The following table gives 9 crystals that contain cobalt together with their density and volume per atom, as obtained from HISS calculations run in the unnamed code. The mean atomic mass in the table is not a calculated result. It follows directly from the chemical formula.

```
crystal	structure	density (g/cm³)	mean atomic mass (u)	volume per atom (Å³)
CoAuSn4	P4/mmm	9.4	121.79	21.521
BaCo2O3	Cmmm	5.8	50.53	14.552
CoGe2	fluorite	8.0	68.06	14.074
FeCoRuGe	F-43m	9.6	72.12	12.524
FeCo2Ge	Heusler	8.8	61.59	11.574
LiCoNiGe	F-43m	7.8	49.30	10.513
Fe5Co	P-62m	9.6	56.36	9.792
CoN	zinc blende	6.6	36.47	9.116
Co2C	Pnnm	8.5	43.29	8.477
```

The volume per atom follows the mean atomic mass fairly well here. In most pairs of crystals, the one with the higher mean atomic mass also has the larger volume per atom. FeCoRuGe and BaCo2O3 are an example that does not fit. Although the mean atomic mass of FeCoRuGe is higher (72.12 u, versus 50.53 u for BaCo2O3), its volume per atom is smaller (12.524 Å³, versus 14.552 Å³).